**Crystals that contain zirconium: formation energy, density and volume per atom**

Here we have calculated the formation energy, density and volume per atom for 8 crystals that contain zirconium, using r2SCAN as the method and the unnamed code as the program, and collected the results in a table.

| crystal | structure | formation energy (eV/atom) | density (g/cm³) | volume per atom (Å³) |
|---|---|---|---|---|
| Zr3GeO8 | Pmmm | −2.97 | 6.23 | 10.53 |
| ZrNbO4 | P4/mmm | −3.10 | 6.47 | 10.61 |
| ZrTi5O6 | P-62m | −2.80 | 5.56 | 10.62 |
| Zr2HfN3 | P-3m1 | −1.93 | 9.37 | 11.91 |
| Sr2ZrTiO6 | P4mm | −3.48 | 5.17 | 13.19 |
| ZrTiCo2P2 | P-4m2 | −1.01 | 6.18 | 14.27 |
| Zr3V2Ru3Si | P-6 | −0.43 | 7.93 | 16.44 |
| ScZrAg5Hg | Amm2 | −0.10 | 9.60 | 18.94 |

Reading down the column, we find that the formation energy is highest for ScZrAg5Hg, at −0.10 eV/atom, and lowest for Sr2ZrTiO6, at −3.48 eV/atom. The formation energy and the volume per atom generally go up together here: where the formation energy is higher, the volume per atom is usually larger too. The comparison of Zr3GeO8 with Sr2ZrTiO6 goes against the trend. Although Zr3GeO8 has the higher formation energy of the two, −2.97 eV/atom rather than −3.48 eV/atom, its volume per atom is smaller: 10.53 Å³ against 13.19 Å³. Among the crystals listed, 4 contain oxygen. Their formation energy averages −3.09 eV/atom, compared with −0.87 eV/atom for the others.